## Table of crystals of four elements with transverse speed of sound, density and shear modulus

The table lists 12 crystals of four elements. For each crystal it gives the transverse speed of sound, density and shear modulus. All values were calculated with CHGNet 0.3.0 in the chgnet package.

```
crystal,transverse speed of sound (km/s),density (g/cm³),shear modulus (GPa)
Li2TaSbO6 (R-3),3.456,6.3,75.19
AlFe2BiO6 (R3),2.612,6.4,43.89
BaCoCO2 (P4/mmm),3.057,6.1,56.76
ZrFe2PbO6 (R3),2.245,6.7,33.59
ZrHfMo2O8 (C222),2.213,5.8,28.30
TaNb2VO8 (P-1),2.633,6.2,43.07
Sr2NbSnO6 (P4/mmm),3.164,5.8,58.15
Sc2FeRuO6 (R3),2.609,5.0,34.03
Na2CoSnO4 (C2/m),2.198,5.0,24.36
NbGaSe2O2 (Cmmm),2.073,5.8,24.80
LiFeAsO4 (Pnma),2.248,4.1,20.69
BaHfSO2 (P4/mmm),2.604,6.9,46.53
```

The shear modulus mostly grows with the transverse speed of sound. A few crystals may break this pattern. TaNb2VO8 and BaHfSO2 go against this tendency. TaNb2VO8 has the higher transverse speed of sound, 2.633 km/s against 2.604 km/s. Yet its shear modulus is lower, 43.07 GPa against 46.53 GPa. Another exception follows from LiFeAsO4 and ZrHfMo2O8. For LiFeAsO4, the transverse speed of sound is 2.248 km/s. For ZrHfMo2O8, it is 2.213 km/s. So LiFeAsO4 has the higher transverse speed of sound. The shear modulus of LiFeAsO4, however, is lower: 20.69 GPa against 28.30 GPa. The highest shear modulus belongs to Li2TaSbO6, with 75.19 GPa. The lowest belongs to LiFeAsO4, with 20.69 GPa.

These results do not tell us whether every crystal here can be made. Some of them exist only on paper.